## Computed Poisson's ratio, Debye temperature and elastic constant C11 of crystals of two elements

The Poisson's ratio, Debye temperature and elastic constant C11 shown in the table for 20 crystals of two elements are not measured but computed, using PET-OMAD-S as implemented in UPET 0.3.1.

| crystal | structure | Poisson's ratio | elastic Debye temperature (K) | C11 (GPa) |
|---|---|---|---|---|
| CaCu5 | P6/mmm | 0.3037 | 348 | 144.09 |
| LaAu | CsCl type | 0.4257 | 118 | 87.27 |
| MgAl2 | cubic Laves | 0.3874 | 328 | 79.08 |
| CaAl2 | cubic Laves | 0.2258 | 458 | 103.75 |
| Si3As4 | P-43m | 0.2257 | 369 | 100.25 |
| LuRh2 | cubic Laves | 0.3283 | 298 | 234.15 |
| Ca2Pb | antifluorite | 0.2835 | 176 | 47.60 |
| NbRe2 | CdI2 type | 0.3603 | 312 | 430.31 |
| Si3Ge11 | R3m | 0.2468 | 351 | 132.60 |
| ReW | CsCl type | 0.3731 | 288 | 397.74 |
| BaNa2 | P6_3/mmc | 0.3889 | 79 | 9.30 |
| Pt2Ge | I4/mmm | 0.3705 | 244 | 254.71 |
| W4Mo3 | I4/mmm | 0.3281 | 354 | 440.27 |
| ZnPd | P4/mmm | 0.3304 | 331 | 234.57 |
| LuB2 | P6/mmm | 0.1972 | 546 | 406.83 |
| InAg | P6/mmm | 0.3496 | 194 | 107.09 |
| ScB2 | P6/mmm | 0.1199 | 1058 | 472.07 |
| AlPd | CsCl type | 0.3442 | 361 | 190.70 |
| TiMo3 | R-3m | 0.3549 | 373 | 309.06 |
| AgPt | P-3m1 | 0.3504 | 259 | 310.53 |

The table suggests that the Debye temperature runs against the Poisson's ratio, so that a higher Poisson's ratio generally goes along with a lower Debye temperature. TiMo3 and Ca2Pb run against this tendency. TiMo3 has the higher Poisson's ratio (0.3549 against 0.2835), while its Debye temperature of 373 K is higher than the 176 K of Ca2Pb. The two ends of the table in Poisson's ratio are LaAu, with 0.4257, and ScB2, with 0.1199, the former having the highest Poisson's ratio and the latter the lowest Poisson's ratio.